## Crystals with the cubic Laves structure: transverse speed of sound, entropy at 298 K and maximum zone-centre phonon frequency without LO shift

The transverse speed of sound, entropy at 298 K and maximum zone-centre phonon frequency without LO shift of 15 crystals with the cubic Laves structure were calculated with PET-OMAD-S, using UPET, and are collected in the table.

| crystal | transverse speed of sound (km/s) | entropy at 298 K (J/(K·mol of atoms)) | max. phonon at Γ, no LO shift (cm⁻¹) |
|---|---|---|---|
| CaAl2 | 3.8 | 29.4 | 348.45 |
| ScNi2 | 3.2 | 29.6 | 337.54 |
| MgCu2 | 2.7 | 31.9 | 306.48 |
| HfMo2 | 2.0 | 34.2 | 330.15 |
| LuNi2 | 2.2 | 35.7 | 289.89 |
| YRh2 | 2.7 | 36.5 | 271.53 |
| CaPd2 | 2.3 | 37.7 | 258.04 |
| Cu2Au | 1.8 | 39.5 | 350.41 |
| SrPd2 | 2.0 | 41.1 | 219.34 |
| NaAg2 | 1.9 | 42.2 | 217.98 |
| BaPd2 | 1.8 | 44.2 | 192.20 |
| NaAu2 | 1.6 | 44.5 | 204.69 |
| LaIr2 | 1.9 | 45.3 | 182.91 |
| LaPt2 | 1.9 | 45.9 | 196.52 |
| KBi2 | 1.3 | 56.7 | 99.82 |

Of all the entries, CaAl2 has the highest transverse speed of sound, at 3.8 km/s. The lowest is that of KBi2, at 1.3 km/s. Where the transverse speed of sound is higher, the entropy at 298 K is mostly lower.

CaPd2 and HfMo2 go against this: CaPd2 has the higher transverse speed of sound (2.3 km/s against 2.0 km/s), yet its entropy at 298 K is higher (37.7 J/(K·mol of atoms) against 34.2 J/(K·mol of atoms)). In the series CaPd2 2.3 km/s, SrPd2 2.0 km/s, BaPd2 1.8 km/s, only one element changes, going down a group, and the transverse speed of sound falls at each step.